**Calculated mean nearest-neighbour distances for crystals of space group R3m**

The numbers in this table are calculated, not measured: mean nearest-neighbour distances for 10 crystals of space group R3m, from MACE-MPA-0 runs in MACE 0.3.16. For the mean atomic mass, the formula is all we need, so it isn't a result of the calculations.

| crystal | mean atomic mass (u) | mean nearest-neighbour distance (Å) |
|---|---|---|
| Ti3CO8 | 24 | 1.626 |
| Bi7Sb | 198 | 3.049 |
| CdGeN2 | 53 | 1.953 |
| Si4Ge4PbC | 62 | 2.319 |
| HgGeSb2 | 129 | 2.728 |
| Al3In2SbAs4 | 73 | 2.524 |
| Mn4Te2SeS | 73 | 2.596 |
| CrCuS2 | 45 | 2.301 |
| CoNi2Cu | 60 | 2.482 |
| GaFeAs2O6 | 37 | 1.861 |

In most cases the crystal with the higher mean atomic mass also has the larger mean nearest-neighbour distance. Not every pair follows it. For CdGeN2 the mean atomic mass is 53 u and for CrCuS2 it is 45 u, but the mean nearest-neighbour distance of CdGeN2 (1.953 Å) is smaller than that of CrCuS2 (2.301 Å). The mean nearest-neighbour distance of Bi7Sb is largest in the table at 3.049 Å, while that of Ti3CO8 is smallest at 1.626 Å.